The table lists density, formation energy, volume per atom and minimum direct gap for 8 crystals of space group P3m1 that contain germanium. All values were calculated with PBEsol in SIESTA 5.4.2. Some of these crystals exist only on paper. Calculations of this kind do not show which ones can be made.

```
crystal     density (g/cm³)  formation energy (eV/atom)  volume per atom (Å³)  minimum direct gap (eV)
HfSi2GeO8               2.9                      -2.414                20.988                     4.32
ZrSi2GeO8               2.3                      -2.390                21.136                     4.38
TiSi2GeO8               2.1                      -2.383                19.941                     4.48
Si2GeSnO8               2.5                      -1.790                20.849                     2.03
Si2GePbO8               3.0                      -1.562                21.414                     0.39
BaAlGeH                 4.7                      -0.651                20.846                     1.22
GeSn2Te2Se              6.3                      -0.292                28.493                     0.23
SiGe5                   4.7                       0.010                22.822                     0.19
```

Crystals with a larger minimum direct gap mostly have a lower density. Not every pair fits. For HfSi2GeO8 the minimum direct gap is 4.32 eV, for Si2GeSnO8 it is 2.03 eV, so HfSi2GeO8 has the larger minimum direct gap. Its density, 2.9 g/cm³, is still higher than that of Si2GeSnO8, 2.5 g/cm³. At 6.3 g/cm³, the density of GeSn2Te2Se is the highest here. The density of TiSi2GeO8, 2.1 g/cm³, is the lowest. The mean density is 2.6 g/cm³ for the 5 crystals that contain oxygen and 5.2 g/cm³ for the rest. The series TiSi2GeO8 2.1 g/cm³, ZrSi2GeO8 2.3 g/cm³, HfSi2GeO8 2.9 g/cm³ changes one element down a group. The density increases with every step.